Below are 18 crystals that contain zinc with their band gaps. The values come from calculations with PBEsol, run in PySCF. The geometries come from an earlier relaxation with r2SCAN. Unlike the other values, the mean atomic mass follows directly from the formula. Calculations of this kind do not show whether all of these crystals can be made. Some exist only on paper.

```
crystal     structure  band gap (eV)  mean atomic mass (u)
Ca3ZnO4         Pm-3m          0.953                    31
ZrTi2Zn3N6       P31m          1.369                    39
Zr2TiZn3N6       P31m          1.715                    43
CsZnAs3O6          R3          2.814                    47
SrZn2N2         P-3m1          0.400                    49
ZnSnN2         Pna2_1          0.330                    53
ZnSnN2         Pmc2_1          0.250                    53
ZnSnN2         Pmn2_1          0.000                    53
SrZn2P2         P-3m1          0.716                    56
HfZnN2           P3m1          2.318                    68
ZnSe        rock salt          0.000                    72
SrZn2As2        P-3m1          0.203                    74
ZnHgS2          P-4m2          0.408                    83
ZnSnSe2        P4/mmm          0.000                    86
ZnAg        CsCl type          0.000                    87
CsZnAs          P-6m2          0.266                    91
ZnSb           P6/mmm          0.000                    94
ZnHg3S4         P-43m          0.000                    99
```

The mean atomic mass and the band gap tend to run opposite. A higher mean atomic mass usually comes with a smaller band gap. An exception is ZnHgS2. It has a higher mean atomic mass than ZnSnN2 (Pmn2_1) (83 u and 53 u), yet a larger band gap (0.408 eV and 0.000 eV).